## Computed Poisson's ratio, Debye temperature and elastic constant C44 for crystals of space group Fm-3m

Listed below are the Poisson's ratio, Debye temperature and elastic constant C44 of 11 crystals of space group Fm-3m, as calculated with MACE-MPA-0 in MACE.

| crystal | Poisson's ratio | elastic Debye temperature (K) | C44 (GPa) |
|---|---|---|---|
| Cs2WCl6 | 0.2267 | 103.3 | 3.9 |
| Cs2HfCl6 | 0.2562 | 104.7 | 4.1 |
| Cs2PbCl6 | 0.2535 | 121.3 | 4.6 |
| Sr7Ca | 0.2792 | 145.5 | 10.6 |
| BaCa3 | 0.3107 | 151.7 | 15.1 |
| Na2PtH6 | 0.2627 | 322.3 | 21.6 |
| Mg7Nb | 0.3042 | 351.4 | 43.1 |
| ZrTaPb2O6 | 0.3400 | 337.5 | 43.8 |
| BaNb2PbO6 | 0.3479 | 383.7 | 44.4 |
| PaBa2SmO6 | 0.2883 | 366.1 | 48.8 |
| Co21Ni2B6 | 0.3140 | 532.0 | 103.0 |

The highest Poisson's ratio in the table belongs to BaNb2PbO6, at 0.3479, and the lowest to Cs2WCl6, at 0.2267. On the whole, Poisson's ratio follows Debye temperature: where the Debye temperature is higher, the Poisson's ratio tends to be higher. One exception is PaBa2SmO6: its Debye temperature is higher than that of BaCa3 (366.1 K against 151.7 K), yet its Poisson's ratio is lower, at 0.2883 against 0.3107. Of the entries, 3 contain chlorine. Their mean Poisson's ratio is 0.2455, while the remaining crystals average 0.3059.